### Calculated mean nearest-neighbour distance and formation energy of crystals of three elements

Calculations with optB88-vdW in CP2K 2026.2 give the mean nearest-neighbour distance and formation energy listed below for 7 crystals of three elements.

| crystal | mean nearest-neighbour distance (Å) | formation energy (eV/atom) |
|---|---|---|
| Au2PbSb2 (Cmcm) | 2.6896 | 0.237 |
| WSi3C4 (P3m1) | 1.9115 | 0.019 |
| SiSn7C8 (P3m1) | 2.0718 | 1.097 |
| Ti2CS (P6_3/mmc) | 2.2524 | −1.466 |
| WSnSe4 (Imma) | 2.5990 | −0.280 |
| Zr3CN2 (C2/m) | 2.2969 | −1.756 |
| TiPtSi2 (Pmn2_1) | 2.5334 | −0.542 |

The mean nearest-neighbour distance ranges from 1.9115 Å for WSi3C4 to 2.6896 Å for Au2PbSb2. No clear connection between the formation energy and the mean nearest-neighbour distance can be seen among these crystals.